**Calculated density and mean nearest-neighbour distance of crystals that contain oxygen**

The following table contains the calculated density and mean nearest-neighbour distance for 11 crystals that contain oxygen. All values were obtained with PET-OMat-S+D3(BJ) in UPET 0.3.1.

```
crystal,structure,density (g/cm³),mean nearest-neighbour distance (Å)
Cd2As2O7,C2/m,5.198,1.8071
Cd2Sb2O7,Fd-3m,6.894,2.0610
RbBe2BO3F2,R32,2.921,1.6145
SiO2,P6_222,2.402,1.6180
GeO2,P6_322,3.283,1.7455
ZnO,R3m,5.569,1.9887
PbO,Pmn2_1,9.734,2.2515
AlInO3,P6_3/mmc,5.704,1.9463
BaZr2PbO6,Pmm2,6.980,2.1930
K2TeO3,P-3,3.498,2.1729
NbInO4,P2/c,6.058,1.9762
```

A tendency was seen for the density to be higher in crystals with a larger mean nearest-neighbour distance. For K2TeO3 and AlInO3, the relation was reversed: K2TeO3 had the larger mean nearest-neighbour distance (2.1729 Å, compared with 1.9463 Å), yet its density (3.498 g/cm³) was lower than that of AlInO3 (5.704 g/cm³). A similar mean nearest-neighbour distance did not imply a similar density: BaZr2PbO6 (2.1930 Å) and K2TeO3 (2.1729 Å) had values of density of 6.980 g/cm³ and 3.498 g/cm³, respectively.